Here we look at 11 crystals of four elements. For each one, the effective electron mass, formation energy and band gap were computed with r2SCAN, using VASP, and the results are collected in the table.

\begin{tabular}{lrrrr}
\hline
crystal & structure & electron mass (mₑ) & formation energy (eV/atom) & band gap (eV) \\
\hline
La2YAlO6 & P4/mmm & 0.7 & -3.43 & 2.28 \\
Na2La2Zr3O10 & I4/mmm & 1.1 & -3.37 & 3.88 \\
Li2La2Si3O10 & I4/mmm & 1.2 & -3.01 & 3.24 \\
CaZrIn2O6 & R32 & 0.5 & -2.49 & 3.33 \\
KNa3Te2O6 & P-3 & 1.5 & -1.62 & 3.91 \\
Y2Al3InN6 & C2/m & 0.4 & -1.20 & 1.91 \\
Zn4Cd2Te3S3 & Cm & 0.1 & -0.67 & 1.00 \\
MgSn2Pb3Te6 & C2/m & 0.2 & -0.49 & 0.76 \\
SrGeTeS6 & P-31c & 0.6 & -0.47 & 0.58 \\
AlGaIn3P5 & R3m & 0.1 & -0.44 & 1.20 \\
MgBe3Ge4P8 & C2 & 0.6 & -0.31 & 1.27 \\
\hline
\end{tabular}

Group the crystals by whether they contain oxygen. The 5 that do have a mean effective electron mass of 1.0 mₑ, the others one of 0.3 mₑ. A crystal with a larger effective electron mass will, more often than not, also have a larger band gap. The trend breaks for SrGeTeS6 and AlGaIn3P5: SrGeTeS6 has a larger effective electron mass (0.6 mₑ, against 0.1 mₑ for AlGaIn3P5), but the band gap of SrGeTeS6 is smaller, at 0.58 eV against 1.20 eV. Judging by effective electron mass alone, you might expect the trend to hold for La2YAlO6 and CaZrIn2O6, since La2YAlO6 has the larger effective electron mass (0.7 mₑ against 0.5 mₑ). It does not hold here either: the band gap of La2YAlO6, 2.28 eV, is smaller than the 3.33 eV found for CaZrIn2O6.